# Computed maximum shift of a host atom and defect formation energy for point defects in crystals that contain selenium

This table brings together 16 point defects in crystals that contain selenium and their maximum shift of a host atom and defect formation energy. The numbers come from LDA calculations run in VASP 6.6.1.

```
crystal      crystal structure                                                                        defect  max. shift of a host atom (Å)  defect formation energy (eV)
ScBiTeSeS                    –                   Se vacancy (next to 2 Bi and 1 Sc), sheet, cell of 19 atoms                           0.34                           1.8
GeSb2Te3Se                   –                                    Te-on-Se antisite, sheet, cell of 28 atoms                           0.17                           0.2
RbCaLi2Se4                I4mm                                                  Rb vacancy, cell of 31 atoms                           0.04                           3.3
MgHgSe2                   P3m1                                             Mg interstitial, cell of 37 atoms                           3.22                          -1.0
CdHgTeSe                  P3m1                                                  Se vacancy, cell of 35 atoms                           0.85                           2.0
Sb2TeSe2                     –                                    Se-on-Te antisite, sheet, cell of 35 atoms                           0.04                          -0.2
Sn3Se5S                   P3m1                              S-on-Se antisite (site 2 of 5), cell of 36 atoms                           0.04                          -0.3
Sc2ZrAs2Se2               Pmmm                             Se-on-As antisite (4-fold site), cell of 28 atoms                           0.03                          -1.4
Pb4Te3Se                  R-3m                                                  Se vacancy, cell of 31 atoms                           0.10                           2.3
TiSnSeS3                  P3m1                                            S-on-Sn antisite, cell of 24 atoms                           0.12                           2.3
Ge2SeS                     R3m                                              H interstitial, cell of 29 atoms                           0.41                           1.1
Cs4WSeO6                    P3                                    Cs vacancy (site 4 of 4), cell of 35 atoms                           0.32                           3.3
Se                      P3_121                                             Li interstitial, cell of 28 atoms                           0.20                          -0.6
ZnCdSeS                   P3m1  Se-on-S antisite, −1.5% biaxial strain in the (0001) plane, cell of 36 atoms                           0.09                           0.3
SrSe2                   I4/mcm                                                  Sr vacancy, cell of 23 atoms                           0.15                           1.1
TlBiTeSe                   R3m                                           Te-on-Se antisite, cell of 28 atoms                           0.18                           0.4
```

For these crystals, the maximum shift of a host atom and the defect formation energy appear to vary independently of each other. Of all the crystals in the table, the Mg interstitial in MgHgSe2 has the largest maximum shift of a host atom at 3.22 Å, while the Se-on-As antisite in Sc2ZrAs2Se2 has the smallest maximum shift of a host atom at 0.03 Å. These are neutral defects. The energies listed are for atoms exchanged with the pure elements.